**Calculated density and mean nearest-neighbour distance of crystals that contain tellurium**

For 8 crystals that contain tellurium, the density and mean nearest-neighbour distance were calculated in VASP at the N12-SX level and are listed in the table. Only the mean atomic mass is not a calculated value. It is derived from the formula.

| crystal | mean atomic mass (u) | density (g/cm³) | mean nearest-neighbour distance (Å) |
|---|---|---|---|
| InTe (rock salt) | 121.2 | 6.8 | 3.090 |
| KLiHgTe2 (I-4m2) | 100.4 | 5.4 | 3.046 |
| AlTe (rock salt) | 77.3 | 5.4 | 2.874 |
| KLiMgTe2 (I-4m2) | 65.1 | 3.5 | 2.999 |
| KLiCdTe2 (I-4m2) | 82.7 | 4.4 | 3.040 |
| ZnTe (rock salt) | 96.5 | 7.0 | 2.839 |
| BiTe (rock salt) | 168.3 | 8.5 | 3.210 |
| KLiZnTe2 (I-4m2) | 73.3 | 4.3 | 2.919 |

BiTe has the largest mean nearest-neighbour distance, at 3.210 Å. ZnTe has the smallest, at 2.839 Å. Crystals with a larger mean nearest-neighbour distance mostly have a higher mean atomic mass as well. KLiMgTe2 goes against this tendency. Its mean nearest-neighbour distance is larger than that of ZnTe (2.999 Å against 2.839 Å), yet its mean atomic mass is lower (65.1 u against 96.5 u). The mean nearest-neighbour distance increases step by step down the group: KLiZnTe2 2.919 Å, KLiCdTe2 3.040 Å, KLiHgTe2 3.046 Å.